This table summarizes band gap, electron affinity and ionisation energy of 10 sheets that contain sulfur, as computed at the HSE06 level with VASP 6.6.1. Crystal structures were relaxed beforehand with PBE+D3(BJ).

| crystal | form | band gap (eV) | electron affinity (eV) | ionisation energy (eV) |
|---|---|---|---|---|
| ZrSnS4 | 3 layers | 0.96 | 6.2 | 7.17 |
| Hf3TiS8 | 3 layers | 1.40 | 5.3 | 6.72 |
| MoS2 | 3 layers | 1.59 | 4.1 | 5.71 |
| ZrS2 | 2 layers | 1.82 | 5.1 | 6.92 |
| ZrHfS4 | 2 layers | 1.83 | 5.1 | 6.90 |
| WS2 | turned 180°, S over W | 1.97 | 3.7 | 5.70 |
| SnS2 | parallel, S over S | 2.33 | 5.0 | 7.34 |
| Cu2WS4 | 3 layers | 2.37 | 4.1 | 6.45 |
| GaS | 3 layers | 2.61 | 3.7 | 6.33 |
| ZnCdP2S6 | 2 layers | 3.25 | 3.6 | 6.81 |

Where the electron affinity is larger, the band gap is usually smaller. An exception is ZrHfS4, whose electron affinity of 5.1 eV exceeds that of MoS2 (4.1 eV), yet whose band gap (1.83 eV) is larger than that of MoS2 (1.59 eV).

A mean band gap of 1.54 eV is found for the 3 crystals that contain zirconium. The remaining crystals average 2.22 eV. With 3.25 eV, the band gap of ZnCdP2S6 is the largest in the set. At the other end, ZrSnS4 has 0.96 eV.